### Table of films that contain lanthanum with their mean nearest-neighbour distance and surface energy

The table lists the mean nearest-neighbour distance and surface energy of 11 films that contain lanthanum, calculated with PET-MAD-S 1.6 in UPET 0.3.1.

| crystal | crystal structure | film | mean nearest-neighbour distance (Å) | surface energy (J/m²) |
|---|---|---|---|---|
| LaB6(110) | Pm-3m | 11.8 Å | 1.8681 | 2.72 |
| LaCoO3(11-20) | R-3c | 8.1 Å | 1.9735 | 1.49 |
| LaIrSi3(100) | I4mm | 8.6 Å | 2.5218 | 1.29 |
| LaAlSi2(11-20) | P-3m1 | 10.4 Å | 2.6112 | 1.00 |
| LaInPt(10-10) | P-62m | 13.4 Å | 2.8965 | 1.17 |
| LaHg2(11-20) | P6/mmm | 12.5 Å | 3.0847 | 0.77 |
| La2Sb(100) | I4/mmm | 4.7 Å | 3.1885 | 0.83 |
| La2BiTe(110) | I4_1/amd | 9.2 Å | 3.1939 | 0.89 |
| La3ScIn2(10-10) | P-3m1 | 4.8 Å | 3.2121 | 0.95 |
| La2Sn(10-10) | P6_3/mmc | 4.9 Å | 3.2285 | 0.95 |
| Ac3La(111) | Cu3Au type | 12.6 Å | 3.7215 | 0.60 |

Of all entries, Ac3La(111) has the largest mean nearest-neighbour distance, at 3.7215 Å, and LaB6(110) the smallest mean nearest-neighbour distance, at 1.8681 Å. Crystals with a larger mean nearest-neighbour distance mostly have a lower surface energy. La2Sn(10-10) runs against this tendency: its mean nearest-neighbour distance is larger than that of LaHg2(11-20) (3.2285 Å against 3.0847 Å), yet its surface energy is higher (0.95 J/m² against 0.77 J/m²).